### Calculated Debye temperature, bulk modulus, shear modulus and volume per atom for crystals of space group R3

Listed are 13 crystals of space group R3 with their Debye temperature, bulk modulus, shear modulus and volume per atom, as calculated in MACE 0.3.16 with MACE-MPA-0.

```
crystal      elastic Debye temperature (K)  bulk modulus (GPa)  shear modulus (GPa)  volume per atom (Å³)
Y2GaTlO6                            375.75                 137                 48.1                  13.6
Ti3AlO6                             569.50                 207                 58.8                  10.2
LiTaNbAgO6                          394.85                 102                 49.6                  12.0
YAl2InO6                            574.36                 175                 78.0                  11.3
LaAl2BiO6                           520.47                 154                 91.1                  11.4
Li2ZrMoO6                           532.29                  99                 57.0                  11.3
TiCo2SnO6                           484.29                 164                 59.2                  11.3
PdPt3Te5Se3                         193.44                  74                 25.4                  23.1
Rh3IrSb4Se4                         326.67                 121                 64.1                  20.4
Si3Ge3N8                            762.96                 215                118.2                  10.7
Mg2HfTiO6                           561.14                 150                 78.8                  11.2
Mn2NiSnO6                           522.26                 175                 70.0                  11.1
TiMn3O6                             509.66                 162                 53.3                  11.1
```

At the top of the range in volume per atom stood PdPt3Te5Se3 with 23.1 Å³, and at the bottom Ti3AlO6 with 10.2 Å³. On the whole, a larger volume per atom went with a lower Debye temperature in this table. YAl2InO6 and Mn2NiSnO6 did not fit the tendency. YAl2InO6 had the larger volume per atom, 11.3 Å³ against 11.1 Å³, and still the higher Debye temperature, 574.36 K against 522.26 K. Crystals that contain oxygen, 10 in all, averaged 11.4 Å³ in volume per atom, against 18.1 Å³ for the remaining ones.